## Formation energy and density across crystals that contain tantalum, calculated values

The table below lists the formation energy and density of 11 crystals that contain tantalum, which I calculated with r2SCAN+SOC in the unnamed code.

| crystal | structure | formation energy (eV/atom) | density (g/cm³) |
|---|---|---|---|
| HfTaVN3 | P-6 | -1.27 | 11.4 |
| LuTaS2 | P-6m2 | -1.14 | 8.4 |
| TiTa3C4 | Pmmm | -0.86 | 12.2 |
| Ta2NbRuN4 | Pmm2 | -0.80 | 11.9 |
| TaMo3N4 | P-6m2 | -0.69 | 10.7 |
| HfTa3Si2 | Fmm2 | -0.65 | 13.0 |
| Ta2Al | P4_2/mnm | -0.30 | 12.7 |
| TaNbMo4 | Cmmm | -0.15 | 11.1 |
| TaNb | R-3m | 0.10 | 12.3 |
| TaMo2SiC4 | P3m1 | 0.14 | 7.4 |
| ZrTaCu2 | P-6m2 | 0.28 | 10.3 |

HfTa3Si2 has the highest density in the table, at 13.0 g/cm³, and TaMo2SiC4 the lowest density, at 7.4 g/cm³. Density and formation energy do not appear to be related in any obvious way here. The density of TiTa3C4, 12.2 g/cm³, is close to that of TaNb, 12.3 g/cm³. Their formation energies are not close: -0.86 eV/atom for TiTa3C4 and 0.10 eV/atom for TaNb. Taking only the 3 crystals that contain molybdenum, I get a mean density of 9.7 g/cm³, compared with 11.5 g/cm³ for all other entries.